Results for crystals of space group Pnnm: density, formation energy and volume per atom

We computed the density, formation energy and volume per atom of 8 crystals of space group Pnnm at the PET-OMat-S level in UPET, and the table gathers the values. We include the mean atomic mass for reference. It is obtained from the formula, not computed.

| crystal | mean atomic mass (u) | density (g/cm³) | formation energy (eV/atom) | volume per atom (Å³) |
|---|---|---|---|---|
| Ag3Ir | 129 | 12.828 | 0.28 | 16.7 |
| RuB4 | 29 | 5.817 | 0.00 | 8.2 |
| CrB4 | 19 | 4.286 | -0.28 | 7.4 |
| CuPtSn2 | 124 | 10.295 | -0.34 | 20.0 |
| InSe | 97 | 5.547 | -0.49 | 29.0 |
| GaSe | 74 | 4.511 | -0.50 | 27.4 |
| AlSe | 53 | 3.222 | -0.64 | 27.3 |
| CdCl2 | 61 | 3.883 | -1.25 | 26.1 |

The volume per atom ranges from 7.4 Å³ for CrB4 to 29.0 Å³ for InSe. Broadly, where the formation energy is higher, the volume per atom is smaller. The trend does not hold for InSe and CdCl2. Although the formation energy of InSe is higher (-0.49 eV/atom versus -1.25 eV/atom), its volume per atom (29.0 Å³) is larger than that of CdCl2 (26.1 Å³). Averaged over the 3 crystals that contain selenium, the volume per atom is 27.9 Å³. For the remaining crystals it is 15.7 Å³. The volume per atom grows steadily along AlSe 27.3 Å³, GaSe 27.4 Å³, InSe 29.0 Å³, as one element is replaced by the next one down its group.